### Computed maximum zone-centre phonon frequency without LO shift, minimum optical phonon frequency and mean nearest-neighbour distance across crystals that contain nitrogen

For 9 crystals that contain nitrogen, I calculated maximum zone-centre phonon frequency without LO shift, minimum optical phonon frequency and mean nearest-neighbour distance with PBE in Quantum ESPRESSO, and the table collects them. Keep in mind that the mean atomic mass is simply worked out from the formula.

| crystal | structure | max. phonon at Γ, no LO shift (cm⁻¹) | min. optical phonon at Γ (cm⁻¹) | mean nearest-neighbour distance (Å) | mean atomic mass (u) |
|---|---|---|---|---|---|
| AgNO3 | R-3c | 1265.83 | 28.21 | 1.516 | 33.97 |
| Ge3N4 | Fd-3m | 796.57 | 144.37 | 1.945 | 39.13 |
| ZnGeN2 | P3m1 | 741.17 | 117.52 | 1.892 | 41.51 |
| GaAlN2 | Pmc2_1 | 698.68 | 140.44 | 1.919 | 31.18 |
| WMoN2 | P6_3/mmc | 613.19 | 95.73 | 2.168 | 76.95 |
| ZrHfCN | P4/mmm | 528.61 | 181.37 | 2.311 | 73.93 |
| ScGaN2 | P4/mmm | 520.70 | 72.55 | 2.203 | 35.67 |
| RuMoN2 | P-3m1 | 505.77 | −116.35 | 2.161 | 56.26 |
| In4AsN3 | P-43m | 444.62 | 82.12 | 2.279 | 72.03 |

There is a tendency for mean nearest-neighbour distance and maximum zone-centre phonon frequency without LO shift to move in opposite directions: where the mean nearest-neighbour distance is larger, the maximum zone-centre phonon frequency without LO shift is usually lower. Compare ZrHfCN with RuMoN2: ZrHfCN has the larger mean nearest-neighbour distance, 2.311 Å against 2.161 Å, while its maximum zone-centre phonon frequency without LO shift of 528.61 cm⁻¹ is higher than the 505.77 cm⁻¹ of RuMoN2. Of all entries, AgNO3 shows the highest maximum zone-centre phonon frequency without LO shift, 1265.83 cm⁻¹, and In4AsN3 the lowest, 444.62 cm⁻¹.

In the table above, any negative phonon frequency should be read as an imaginary one. That tells you the structure is not stable as it stands.